### Longitudinal speed of sound and Debye temperature of crystals that contain tungsten

We calculated the longitudinal speed of sound and Debye temperature of 14 crystals that contain tungsten with PET-MAD-S 1.6 in UPET 0.3.1, and the results are listed below.

| crystal | structure | longitudinal speed of sound (km/s) | elastic Debye temperature (K) |
|---|---|---|---|
| NbW | Cmmm | 4.44 | 295.20 |
| Nb2WMo | Cmmm | 4.61 | 306.47 |
| W2MoS9 | Cmmm | 5.81 | 347.06 |
| NbW2Mo2 | Fmmm | 4.84 | 348.47 |
| Zn4WO7 | F-43m | 5.81 | 350.61 |
| Al5RhW2 | P4/mmm | 5.67 | 414.74 |
| Ti4TaW3C4 | Cm | 5.81 | 436.20 |
| WO3 | P4/nmm | 6.13 | 483.70 |
| HfW3N4 | C2/m | 6.02 | 528.83 |
| TaNb3WC5 | R3m | 6.50 | 529.91 |
| V2W3N5 | P-6m2 | 6.53 | 567.41 |
| WMo2N3 | Cm | 6.82 | 589.49 |
| ZrWMo2N4 | P2/m | 7.12 | 619.75 |
| NbWMoSi6 | Fmm2 | 7.32 | 636.57 |

On the whole, crystals with a higher Debye temperature also have a higher longitudinal speed of sound, though not every pair follows this. Not every crystal fits, though. Al5RhW2 has a higher Debye temperature than W2MoS9 (414.74 K against 347.06 K), yet a lower longitudinal speed of sound (5.67 km/s against 5.81 km/s). Looking down the Debye temperature column, the largest value belongs to NbWMoSi6 (636.57 K) and the smallest to NbW (295.20 K). The 4 crystals that contain nitrogen have a mean Debye temperature of 576.37 K. The others average 414.89 K.